## Crystals of space group I-42m: band gap and mean nearest-neighbour distance

This table covers 13 crystals of space group I-42m. It shows band gap and mean nearest-neighbour distance. These were computed with r2SCAN, using VASP. The mean atomic mass does not depend on the method. It follows from the formula.

| crystal | mean atomic mass (u) | band gap (eV) | mean nearest-neighbour distance (Å) |
|---|---|---|---|
| CdAu2GeTe4 | 136.2 | 0.00 | 2.6969 |
| Mg2GaCuTe4 | 86.5 | 1.26 | 2.6622 |
| Ti2InAgO6 | 41.4 | 1.48 | 2.0373 |
| AlCd2AgS4 | 61.0 | 1.78 | 2.3689 |
| K2CaSiO4 | 26.3 | 3.95 | 1.9756 |
| Mg2ScCuS4 | 35.7 | 2.20 | 2.3806 |
| MgGa2SiAs4 | 61.4 | 1.18 | 2.4146 |
| VCu3Se4 | 69.7 | 0.00 | 2.3509 |
| Cu2SnO4 | 44.3 | 0.00 | 1.9476 |
| GaCu2AgSe4 | 77.6 | 0.00 | 2.4152 |
| CdCu2GeS4 | 55.0 | 0.77 | 2.2996 |
| KLaNb2O6 | 46.0 | 0.00 | 2.1540 |
| GaCuHg2S4 | 82.8 | 0.25 | 2.3720 |

The largest mean nearest-neighbour distance in the table belongs to CdAu2GeTe4. The smallest belongs to Cu2SnO4. As a rule, a higher mean atomic mass comes with a larger mean nearest-neighbour distance. The rule is not strict. Compare CdCu2GeS4 with Mg2ScCuS4. CdCu2GeS4 has the higher mean atomic mass: 55.0 u against 35.7 u. Its mean nearest-neighbour distance is smaller, though: 2.2996 Å against 2.3806 Å.